Table of volume per atom, density of states near the Fermi level and density for crystals of space group R3m

The following 12 crystals of space group R3m are shown with volume per atom, density of states near the Fermi level and density. The calculations used PBE+D3(BJ) and were run in VASP 6.6.1. The mean atomic mass needs no calculation. The formula alone fixes it.

```
crystal    volume per atom (Å³)  DOS within 0.2 eV of the Fermi level (states/eV per atom)  mean atomic mass (u)  density (g/cm³)
ZnGeO3                   11.872                                                       0.15                 37.20              5.2
AlCuBrN                  16.523                                                       0.39                 46.11              4.6
ScNbPS2                  18.577                                                       0.45                 46.59              4.2
HfWS4                    19.049                                                       0.17                 81.76              7.1
GaSbTe2S                 25.549                                                       0.36                 95.75              6.2
SnSb2P2I2                26.862                                                       0.56                 96.85              6.0
SnBi2P2I2                28.492                                                       0.58                121.77              7.1
NiPtTe2                  20.690                                                       0.52                127.24             10.2
Hg2PBr                   29.814                                                       0.13                128.01              7.1
Hg2AsBr                  31.967                                                       0.14                139.00              7.2
Hg2SbBr                  35.567                                                       0.17                150.71              7.0
Hg2BiBr                  37.053                                                       0.18                172.52              7.7
```

At 0.58 states/eV per atom, the density of states near the Fermi level of SnBi2P2I2 is the highest here. The density of states near the Fermi level of Hg2PBr, 0.13 states/eV per atom, is the lowest. The density of states near the Fermi level and the volume per atom show no clear relation here.